Below are 8 crystals that contain scandium with their shear modulus, minimum optical phonon frequency and Debye temperature. All values are calculated: SevenNet-0, run in SevenNet.

| crystal | structure | shear modulus (GPa) | min. optical phonon at Γ (cm⁻¹) | elastic Debye temperature (K) |
|---|---|---|---|---|
| ScInCu2O4 | P-3m1 | 33 | 39 | 349 |
| LaScTa2O8 | Cm | 48 | 64 | 369 |
| Sc3C2I | P-3m1 | 57 | 68 | 449 |
| ScCuW2O8 | P2 | 35 | 73 | 330 |
| ScIrSi3 | I4mm | 22 | 79 | 246 |
| Y3Sc2InN6 | Cm | 83 | 112 | 532 |
| Sc7AlN8 | C2/m | 106 | 131 | 742 |
| ScHfC2 | R-3m | 125 | 173 | 558 |

Of all entries, Sc7AlN8 has the highest Debye temperature (742 K) and ScIrSi3 the lowest (246 K). The shear modulus and the Debye temperature tend to rise together in this table. ScCuW2O8 and ScInCu2O4 go against this. ScCuW2O8 has the higher shear modulus (35 GPa against 33 GPa), yet its Debye temperature is lower: 330 K against 349 K. Averaged over the 3 crystals that contain oxygen, the Debye temperature is 349 K. For the others it is 505 K.